**Calculated refractive index, maximum zone-centre phonon frequency without LO shift and static permittivity of crystals that contain aluminium**

Below are 12 crystals that contain aluminium with their refractive index, maximum zone-centre phonon frequency without LO shift and static permittivity. All values come from PBEsol calculations run in VASP 6.6.1.

```
crystal     structure  long-wavelength refractive index  max. phonon at Γ, no LO shift (cm⁻¹)  static relative permittivity
Al2GaAs2P        Imm2                             3.179                                   424                            12
Al4GaP5          Imm2                             2.957                                   447                            11
Al2S3              R3                             2.309                                   547                             9
AlInO3            R32                             2.032                                   668                            13
ScAlGa2O6         R-3                             2.026                                   683                            17
Sc2AlGa3N6       P2/m                             2.979                                   708                            61
Zn2Al3GaO8       R-3m                             1.905                                   734                             9
Ba2TaAlO6       Fm-3m                             2.171                                   772                            23
RbHf2AlO6      P4/mmm                             2.007                                   787                            22
Al3InN4          P3m1                             2.320                                   807                            10
Al2GaN3        P6_3mc                             2.221                                   838                             9
AlHO2          Pmn2_1                             1.799                                  1978                            12
```

Knowing the maximum zone-centre phonon frequency without LO shift of a crystal in this table says little about its static permittivity.